This table gives the minimum direct gaps of 11 crystals that contain tantalum as calculated with LDA in SIESTA 5.4.2. Before these calculations, the crystal structures had been relaxed with PBE+D3(BJ). No calculation enters the mean atomic mass, which follows from the composition given by each formula.

\begin{tabular}{lrrr}
\hline
crystal & structure & minimum direct gap (eV) & mean atomic mass (u) \\
\hline
TaSbBr8 & P2/m & 0.397 & 94.2 \\
Ta3SeI7 & P6\_3mc & 0.576 & 137.3 \\
Ta2PtP3F3 & Cm & 0.631 & 78.5 \\
TaSbCl8 & P2/m & 0.659 & 58.6 \\
TaReMo2S8 & Pmm2 & 1.402 & 68.0 \\
KYTaBiO6 & P4mm & 1.543 & 61.4 \\
TaNbMo2O11 & R3m & 2.208 & 42.8 \\
KYScTaO6 & P4mm & 2.346 & 45.0 \\
Ta2Mo2O11 & R-3m & 2.414 & 48.7 \\
TaSbF8 & P2/m & 2.507 & 45.5 \\
KYTaInO6 & P4mm & 2.543 & 52.0 \\
\hline
\end{tabular}

The largest minimum direct gap in this set belongs to KYTaInO6 (2.543 eV) and the smallest to TaSbBr8 (0.397 eV). The mean atomic mass and the minimum direct gap move mostly in opposite directions: a higher mean atomic mass usually goes with a smaller minimum direct gap. The tendency does not hold for KYTaInO6 compared with TaNbMo2O11. With 52.0 u its mean atomic mass is higher than the 42.8 u of TaNbMo2O11, while its minimum direct gap of 2.543 eV is larger than 2.208 eV.